Crystals that contain bismuth compared by volume per atom, elastic constant C44 and Young's modulus

For 11 crystals that contain bismuth, the volume per atom, elastic constant C44 and Young's modulus below were calculated with PBEsol in the unnamed code.

```
crystal           structure  volume per atom (Å³)  C44 (GPa)  Young's modulus (GPa)
GaInBiAs                R3m                  30.1      19.73                  57.29
LuPtBi         half-Heusler                  23.7      45.28                 116.61
NaMgBi               P4/nmm                  28.5      10.50                  35.09
YBi               rock salt                  30.3      19.62                  82.59
YPdBi          half-Heusler                  24.2      42.84                 108.41
Li4TaNb2BiO12            R3                  10.7      81.65                 191.27
BaAgBi             P6_3/mmc                  32.0      23.29                  61.47
AlGaBi2                P3m1                  31.9      17.46                  55.16
SrVBi2               I4/mmm                  29.0      24.33                  59.81
MgBi2O6            P4_2/mnm                  12.8      63.17                 164.64
Al3BiAs2              I-4m2                  25.6      40.11                  81.69
```

- Crystals with a higher elastic constant C44 mostly have a higher Young's modulus.
- SrVBi2 runs against this: its elastic constant C44 is higher than that of YBi (24.33 GPa against 19.62 GPa), but its Young's modulus is lower (59.81 GPa against 82.59 GPa).
- The elastic constant C44 is highest for Li4TaNb2BiO12 (81.65 GPa) and lowest for NaMgBi (10.50 GPa).